The change in volume per atom and distance to the site's neighbours of point defects in crystals that contain antimony

For 11 point defects in crystals that contain antimony, we calculated the change in volume per atom and distance to the site's neighbours with MACE-MPA-0, using MACE. The results are collected in the table below.

```
crystal    crystal structure                                                                defect  change in volume (%)  mean distance to neighbours (Å)
GaInSbP                 P3m1    Pb-doped, +2% biaxial strain in the (0001) plane, cell of 36 atoms                  0.55                            2.932
In2SbAs                P-4m2                                                                25% Zn                 -5.62                            2.594
GaAlSb2                  R3m  Pb-doped, +2.4% biaxial strain in the (0001) plane, cell of 28 atoms                  1.13                            2.940
Y2CoAgSb2                R3m                                                              14.3% Pt                 -0.50                            2.861
Ga6InSb7                Imm2                                                              7.14% Se                 -0.60                            2.651
Al3Sb2As                P3m1                                                                25% Te                  2.21                            2.738
Mg2InSbN4             Pmn2_1                                            Au-doped, cell of 32 atoms                  1.74                            2.407
Al5Sb2P3               I-4m2                                                                 4% Zn                  0.13                            2.445
La4Sb3                 I-43d                                                              8.33% Pb                  0.48                            3.390
InAlSb2                 P3m1                                            Sn-doped, cell of 36 atoms                  0.27                            2.760
ScGaSb2                 R-3m                                                              14.3% Zn                 -0.48                            2.840
```

In this table, the change in volume per atom shows no clear dependence on the distance to the site's neighbours.